The table below lists the work function and density of states near the Fermi level of 10 films with (001) faces, as calculated with PBE in Quantum ESPRESSO.

| crystal | crystal structure | film | work function (eV) | DOS within 0.2 eV of the Fermi level (states/eV per atom) |
|---|---|---|---|---|
| NaHg(001) | Cmcm | 10.7 Å | 2.8 | 0.368 |
| Li2Ni3H5(001) | – | 9 Å, Li at the surface | 2.9 | 0.319 |
| Na3HgPb2(001) | – | 8 Å, Pb at the surface | 3.4 | 0.397 |
| Ti2AlRu2Si(001) | – | 7 Å, Al at the surface | 3.7 | 0.825 |
| Fe2CuAuBi2(001) | – | 8 Å, Bi at the surface | 3.8 | 1.064 |
| Ta2Mo3(001) | – | 8 Å, Ta at the surface | 4.0 | 1.167 |
| PdBi2(001) | C2/m | 16.8 Å | 4.1 | 0.507 |
| WMo(001) | P2_1/m | 20.7 Å | 4.2 | 0.623 |
| Ta2Mo(001) | Fmmm | 20.4 Å | 4.7 | 0.966 |
| PdRh2(001) | – | 12 Å, Pd at the surface | 5.0 | 1.735 |

The work function ranges from 2.8 eV for NaHg(001) to 5.0 eV for PdRh2(001). On the whole, crystals with a higher density of states near the Fermi level also have a larger work function. One exception is Fe2CuAuBi2(001). Its density of states near the Fermi level of 1.064 states/eV per atom exceeds the 0.623 states/eV per atom of WMo(001), while its work function, at 3.8 eV, is smaller than that of WMo(001), at 4.2 eV. The 3 crystals that contain molybdenum have a mean work function of 4.3 eV, the others one of 3.7 eV.